**Crystals that contain sulfur compared by density and mean nearest-neighbour distance**

I run SevenNet-0 calculations in SevenNet 0.13.0 for 15 crystals that contain sulfur, and the table shows the resulting density and mean nearest-neighbour distance. Unlike the other columns, the mean atomic mass follows directly from the formula.

```
crystal	structure	density (g/cm³)	mean atomic mass (u)	mean nearest-neighbour distance (Å)
Pb3SeS2	I4/mmm	7.53	127	3.002
CdPbS2	I4/mcm	6.79	96	2.747
Sn2SeS3	Ima2	4.50	69	2.629
Hg4SeS3	P-43m	7.24	122	2.621
Ge2TeS	Cm	4.84	76	2.594
GaInBi2S6	P-6m2	5.24	79	2.575
La8TeSe2SO8	C2/m	6.10	78	2.545
Zn2CdSeS2	P3m1	4.62	64	2.433
Lu2CuS4	I4/mmm	6.56	77	2.402
TaAlS4	I4_1md	4.62	56	2.376
Al4InCuS8	R3m	3.42	39	2.346
Co2CuS4	spinel	4.83	44	2.256
Be8S7O	Imm2	2.36	20	1.961
Ge4SN4O	Cm	4.37	39	1.861
Li8SeS3O16	P1	2.28	17	1.657
```

As a rule, though not a strict one, a crystal with a larger mean nearest-neighbour distance also has a higher mean atomic mass. Against this tendency, Sn2SeS3 has a larger mean nearest-neighbour distance than GaInBi2S6 (2.629 Å against 2.575 Å) and yet a lower mean atomic mass (69 u against 79 u). The mean nearest-neighbour distance hardly separates Sn2SeS3 (2.629 Å) from Hg4SeS3 (2.621 Å), while the mean atomic mass does: 69 u for Sn2SeS3, 122 u for Hg4SeS3.